Calculated density, mean nearest-neighbour distance and band gap for crystals of space group R-3m

The table lists density, mean nearest-neighbour distance and band gap for 10 crystals of space group R-3m, calculated at the PBE level with Quantum ESPRESSO 7.5. Mean atomic masses are taken from the formulas, not from the calculations.

```
crystal    density (g/cm³)  mean nearest-neighbour distance (Å)  band gap (eV)  mean atomic mass (u)
TaCu                  13.0                               2.7971          0.000                122.25
Au4C3                 13.1                               2.1184          0.000                117.70
HgSn3S4                5.9                               2.8763          0.000                 85.62
NbCu                   8.4                               2.7532          0.000                 78.23
MgSnSe2                5.1                               2.8573          0.427                 75.24
TaCuN2                 9.0                               1.9210          0.505                 68.13
BaC2                   4.6                               1.8705          1.418                 53.78
BaSr2P2O8              4.6                               1.8031          5.349                 38.65
CoNiSi4                4.9                               2.3106          0.000                 38.33
Sc6GaN7                4.6                               2.2348          0.251                 31.25
```

Where the band gap is larger, the mean nearest-neighbour distance is mostly smaller. Compare MgSnSe2 with Au4C3: the band gap is 0.427 eV against 0.000 eV, while the mean nearest-neighbour distance is 2.8573 Å against 2.1184 Å, so the mean nearest-neighbour distance of MgSnSe2 is larger despite its larger band gap.